The table holds calculated maximum gap near the Fermi level and defect formation energy. It covers 17 point defects in crystals that contain mercury. The calculations used PBEsol in Quantum ESPRESSO 7.5.

| crystal | crystal structure | defect | max. gap near the Fermi level (eV) | defect formation energy (eV) |
|---|---|---|---|---|
| ZnCdHgSe3 | Imm2 | Zn vacancy, cell of 29 atoms | 0.233 | 2.95 |
| Cd3HgSe4 | P-43m | Cd vacancy, cell of 31 atoms | 0.236 | 3.05 |
| ZnHgS2 | P3m1 | Hg-on-Zn antisite, cell of 36 atoms | 0.282 | 1.17 |
| HgSe | P3_121 | Se-on-Hg antisite, cell of 24 atoms | 0.312 | 0.84 |
| ZnHgTeSe | R3m | Te interstitial, cell of 29 atoms | 0.416 | 1.87 |
| Cd2HgS3 | P3m1 | S vacancy (site 4 of 6), cell of 35 atoms | 0.495 | 2.10 |
| Zn2HgTe2Se | P3m1 | Zn vacancy (next to 3 Se and 1 Te), cell of 23 atoms | 0.503 | 1.74 |
| CsHgF3 | P4/mmm | Cs vacancy, −1.2% biaxial strain in the (001) plane, cell of 29 atoms | 0.539 | 4.95 |
| CdHgSeS | R3m | S vacancy, −3% biaxial strain in the (0001) plane, cell of 27 atoms | 0.716 | 1.54 |
| Zn3HgSeS3 | P3m1 | S-on-Se antisite, cell of 32 atoms | 0.756 | -0.30 |
| HgPbS2 | R3m | Hg-on-Pb antisite, cell of 28 atoms | 0.789 | 0.78 |
| BaHg2Si2Se7 | Pc | Se-on-Si antisite (site 2 of 2), cell of 24 atoms | 0.820 | 2.02 |
| MgZn3HgS5 | R3m | Hg-on-Zn antisite (site 1 of 3), cell of 30 atoms | 0.820 | 1.26 |
| ZnCd2HgS4 | P3m1 | S vacancy (next to 1 Cd and 3 Hg), cell of 31 atoms | 0.825 | 1.70 |
| CdHgPI | Pmm2 | I vacancy, cell of 31 atoms | 0.890 | 2.77 |
| CsHgCl3 | cubic perovskite | Hg vacancy, cell of 39 atoms | 1.064 | 1.39 |
| Cd5HgS6 | Cm | S vacancy (site 3 of 6), cell of 23 atoms | 1.131 | 2.65 |

The largest maximum gap near the Fermi level belongs to the S vacancy in Cd5HgS6, at 1.131 eV. The smallest maximum gap near the Fermi level belongs to the Zn vacancy in ZnCdHgSe3, at 0.233 eV. Sorting by defect formation energy gives no clear order in the maximum gap near the Fermi level. Split the table. The 8 crystals that contain selenium average 0.499 eV in maximum gap near the Fermi level. The others average 0.759 eV. The defects have no charge, and the pure elements serve as the source and sink of atoms.